What the table holds is the lattice parameter a, density and density of states near the Fermi level of 12 crystals of space group P-3m1 that contain silicon, and every value comes from a PBEsol calculation run in SIESTA.

| crystal | a (Å) | density (g/cm³) | DOS within 0.2 eV of the Fermi level (states/eV per atom) |
|---|---|---|---|
| ZrHfHg2Si2 | 4.5423 | 11.0 | 0.735 |
| Mg2ZrHfSi2 | 4.4714 | 5.9 | 0.679 |
| SrAl2Si2 | 4.1896 | 3.0 | 0.149 |
| YAl2Si2 | 4.1834 | 3.4 | 0.324 |
| CaAl2Si2 | 4.1406 | 2.4 | 0.144 |
| Ni3PdSi2 | 3.9259 | 8.1 | 0.535 |
| AlCo2Si2 | 3.9061 | 5.5 | 0.296 |
| Ni2RuSi6 | 3.8525 | 5.2 | 0.247 |
| Co2NiSi6 | 3.7828 | 5.0 | 0.230 |
| Co2RuSi6 | 3.7813 | 5.4 | 0.357 |
| ZrCo2Si6 | 3.6701 | 4.8 | 0.310 |
| RuMo2Si6 | 3.6542 | 5.6 | 0.537 |

On the whole, density of states near the Fermi level and density go up together, in the sense that crystals whose density of states near the Fermi level is higher mostly have a higher density. Take YAl2Si2 and Ni2RuSi6, though. The density of states near the Fermi level of YAl2Si2 is higher, 0.324 states/eV per atom to 0.247 states/eV per atom, but its density, at 3.4 g/cm³, is lower than the 5.2 g/cm³ of Ni2RuSi6. If we look down the density of states near the Fermi level column, ZrHfHg2Si2 has the highest density of states near the Fermi level, 0.735 states/eV per atom, while CaAl2Si2 has the lowest density of states near the Fermi level, 0.144 states/eV per atom. If we take just the 3 crystals that contain zirconium, their density of states near the Fermi level averages 0.575 states/eV per atom, against 0.313 states/eV per atom for the other crystals.